Calculations with LAK, performed in VASP 6.6.1, provide the density of states near the Fermi level, maximum atomic spin moment and degree of spin polarisation near the Fermi level of the 9 crystals of three elements gathered in the following table. All calculations start from crystal structures that were first relaxed with PBE. The mean atomic mass is not a result of the calculations but follows directly from the chemical formula.

\begin{tabular}{lrrrrr}
\hline
crystal & structure & DOS within 0.2 eV of the Fermi level (states/eV per atom) & max. spin moment of an atom (μB) & degree of spin polarisation (\%) & mean atomic mass (u) \\
\hline
Al2Co2Pt & I4/mmm & 0.407 & 1.675 & 27.3 & 73 \\
CoCu6Pt & P-6m2 & 0.417 & 2.044 & 31.5 & 79 \\
TiAl2Co2 & I4/mmm & 0.735 & 1.820 & 39.5 & 44 \\
FeNi3Si2 & P-3m1 & 0.619 & 2.443 & 43.8 & 48 \\
Ti4CrC5 & R-3m & 0.243 & 2.096 & 49.6 & 30 \\
Al2Co2Cu & I4/mmm & 0.533 & 1.647 & 52.1 & 47 \\
Mn3SnC & Pm-3m & 0.538 & 3.054 & 54.2 & 59 \\
Sr2Co2O5 & P4/mmm & 0.439 & 2.828 & 80.0 & 41 \\
MnCuS2 & R-3m & 0.288 & 4.157 & 100.0 & 46 \\
\hline
\end{tabular}

Crystals with a larger maximum atomic spin moment tend to have a higher degree of spin polarisation near the Fermi level as well. Among the departures from this tendency is CoCu6Pt. Its maximum atomic spin moment of 2.044 μB exceeds the 1.647 μB of Al2Co2Cu, whereas its degree of spin polarisation near the Fermi level (31.5 %) is lower than the 52.1 % found for Al2Co2Cu.